# Volume per atom, shear modulus and transverse speed of sound of crystals of space group R3m that contain carbon

Below are volume per atom, shear modulus and transverse speed of sound for 11 crystals of space group R3m that contain carbon. The values were computed with MACE-MPA-0, using MACE 0.3.16.

| crystal | volume per atom (Å³) | shear modulus (GPa) | transverse speed of sound (km/s) |
|---|---|---|---|
| TiAlCN | 9.550 | 112.9 | 5.07 |
| TaSi7C8 | 11.027 | 119.5 | 5.18 |
| HfTa2NbC4 | 11.513 | 210.3 | 4.14 |
| Si6GeSnC6 | 12.420 | 81.8 | 4.45 |
| NbVPC | 12.614 | 75.8 | 3.51 |
| Ta2Nb2SiC3 | 12.736 | 95.2 | 3.09 |
| TiNbSiC | 13.697 | 67.5 | 3.51 |
| HfNbSiC | 14.974 | 65.8 | 2.76 |
| Al8C4S3O | 15.100 | 49.4 | 4.37 |
| HfTiWC | 15.129 | 51.6 | 2.11 |
| ZrNbSiC | 15.322 | 61.3 | 3.18 |

- The shear modulus of HfTa2NbC4, 210.3 GPa, is the highest in the table. That of Al8C4S3O, 49.4 GPa, is the lowest.
- As a tendency, volume per atom is smaller in crystals whose shear modulus is higher.
- One exception: HfTa2NbC4, with shear modulus 210.3 GPa, has a volume per atom of 11.513 Å³, while TiAlCN, with shear modulus 112.9 GPa, has 9.550 Å³. So HfTa2NbC4 has the higher shear modulus but its volume per atom is larger.
- Mean shear modulus: 141.7 GPa for the 3 crystals that contain tantalum, 70.8 GPa for the rest.
- Shear modulus shows no steady trend down the group in the series TiNbSiC 67.5 GPa, ZrNbSiC 61.3 GPa, HfNbSiC 65.8 GPa.